## Computed substitution energy and change in volume per atom for a set of titanium-doped crystals

Here you find 11 titanium-doped crystals with their substitution energy and change in volume per atom, each calculated with PBE in VASP.

```
crystal	crystal structure	defect	substitution energy (eV)	change in volume (%)
Sn2TeS3	Ima2	Ti-doped, cell of 24 atoms	-2.311	-1.5
ZrNi5	F-43m	Ti-doped, cell of 24 atoms	0.633	-1.5
HfRh3	Cu3Au type	Ti-doped, cell of 32 atoms	0.558	-0.8
HfIr3	Cu3Au type	Ti-doped, cell of 32 atoms	0.418	-0.8
ZrTaC2	R-3m	Ti-doped, cell of 28 atoms	-0.329	-0.4
MoN	P6_3/mmc	Ti-doped, cell of 32 atoms	-3.041	-0.4
Ta	bcc	Ti-doped, cell of 32 atoms	0.155	-0.2
HfTaV4	F-43m	Ti-doped, cell of 24 atoms	0.545	0.0
VO	I4/mmm	Ti-doped, cell of 32 atoms	-1.266	0.4
ScGaCu2O4	P-3m1	Ti-doped, cell of 32 atoms	-2.246	1.0
Mn4Al11	P-1	Ti-doped, cell of 30 atoms	0.375	2.4
```

The change in volume per atom goes up and down with no clear dependence on the substitution energy.

We treat the defects as neutral and take the pure elements as the source and sink for added or removed atoms.